**Table of mean nearest-neighbour distance and density of states near the Fermi level: films with (100) faces**

The table gives mean nearest-neighbour distance and density of states near the Fermi level for 18 films with (100) faces, calculated with PBEsol in VASP 6.6.1.

```json
[
  {"crystal": "La2Sb(100)", "crystal structure": "I4/mmm", "film": "4.6 Å", "mean nearest-neighbour distance (Å)": 3.18, "DOS within 0.2 eV of the Fermi level (states/eV per atom)": 1.83},
  {"crystal": "Ni3AuPd2(100)", "crystal structure": "–", "film": "13 Å, Au at the surface", "mean nearest-neighbour distance (Å)": 2.51, "DOS within 0.2 eV of the Fermi level (states/eV per atom)": 1.45},
  {"crystal": "CoAgIr(100)", "crystal structure": "Imm2", "film": "6.7 Å", "mean nearest-neighbour distance (Å)": 2.50, "DOS within 0.2 eV of the Fermi level (states/eV per atom)": 1.31},
  {"crystal": "Fe2Ni5(100)", "crystal structure": "C2/m", "film": "15.0 Å", "mean nearest-neighbour distance (Å)": 2.42, "DOS within 0.2 eV of the Fermi level (states/eV per atom)": 1.12},
  {"crystal": "RuRe3(100)", "crystal structure": "Imm2", "film": "5.5 Å", "mean nearest-neighbour distance (Å)": 2.53, "DOS within 0.2 eV of the Fermi level (states/eV per atom)": 0.96},
  {"crystal": "CoNiSi(100)", "crystal structure": "Pnma", "film": "7.4 Å", "mean nearest-neighbour distance (Å)": 2.27, "DOS within 0.2 eV of the Fermi level (states/eV per atom)": 0.95},
  {"crystal": "MnCoAs(100)", "crystal structure": "Pmm2", "film": "8.8 Å", "mean nearest-neighbour distance (Å)": 2.34, "DOS within 0.2 eV of the Fermi level (states/eV per atom)": 0.92},
  {"crystal": "LaMnRuSi2(100)", "crystal structure": "I-4m2", "film": "4.1 Å", "mean nearest-neighbour distance (Å)": 2.49, "DOS within 0.2 eV of the Fermi level (states/eV per atom)": 0.92},
  {"crystal": "NdRh2Si2(100)", "crystal structure": "I4/mmm", "film": "6.0 Å", "mean nearest-neighbour distance (Å)": 2.50, "DOS within 0.2 eV of the Fermi level (states/eV per atom)": 0.66},
  {"crystal": "CaN2(100)", "crystal structure": "I4/mmm", "film": "8.9 Å", "mean nearest-neighbour distance (Å)": 1.61, "DOS within 0.2 eV of the Fermi level (states/eV per atom)": 0.55},
  {"crystal": "Ni7RuSi4(100)", "crystal structure": "C2/m", "film": "15.2 Å", "mean nearest-neighbour distance (Å)": 2.30, "DOS within 0.2 eV of the Fermi level (states/eV per atom)": 0.54},
  {"crystal": "TiNbNi2Si4(100)", "crystal structure": "–", "film": "8 Å, Nb at the surface", "mean nearest-neighbour distance (Å)": 2.38, "DOS within 0.2 eV of the Fermi level (states/eV per atom)": 0.52},
  {"crystal": "Li2InAu(100)", "crystal structure": "–", "film": "7 Å, Li at the surface", "mean nearest-neighbour distance (Å)": 2.77, "DOS within 0.2 eV of the Fermi level (states/eV per atom)": 0.49},
  {"crystal": "TiPtSi2(100)", "crystal structure": "Pmn2_1", "film": "8.1 Å", "mean nearest-neighbour distance (Å)": 2.49, "DOS within 0.2 eV of the Fermi level (states/eV per atom)": 0.49},
  {"crystal": "HfSi(100)", "crystal structure": "Pnma", "film": "6.8 Å", "mean nearest-neighbour distance (Å)": 2.52, "DOS within 0.2 eV of the Fermi level (states/eV per atom)": 0.47},
  {"crystal": "SrCu2Sb2(100)", "crystal structure": "P4/nmm", "film": "4.5 Å", "mean nearest-neighbour distance (Å)": 2.66, "DOS within 0.2 eV of the Fermi level (states/eV per atom)": 0.41},
  {"crystal": "CuAg2Sn(100)", "crystal structure": "Pmn2_1", "film": "6.9 Å", "mean nearest-neighbour distance (Å)": 2.78, "DOS within 0.2 eV of the Fermi level (states/eV per atom)": 0.34},
  {"crystal": "SrMnCuAs2(100)", "crystal structure": "I-4m2", "film": "8.1 Å", "mean nearest-neighbour distance (Å)": 2.52, "DOS within 0.2 eV of the Fermi level (states/eV per atom)": 0.33}
]
```

The density of states near the Fermi level and the mean nearest-neighbour distance show no obvious connection here. CaN2(100) (0.55 states/eV per atom) and Ni7RuSi4(100) (0.54 states/eV per atom) are close in density of states near the Fermi level, yet their mean nearest-neighbour distance values, 1.61 Å and 2.30 Å, differ clearly. La2Sb(100) has the largest mean nearest-neighbour distance in the table, at 3.18 Å, and CaN2(100) the smallest, at 1.61 Å.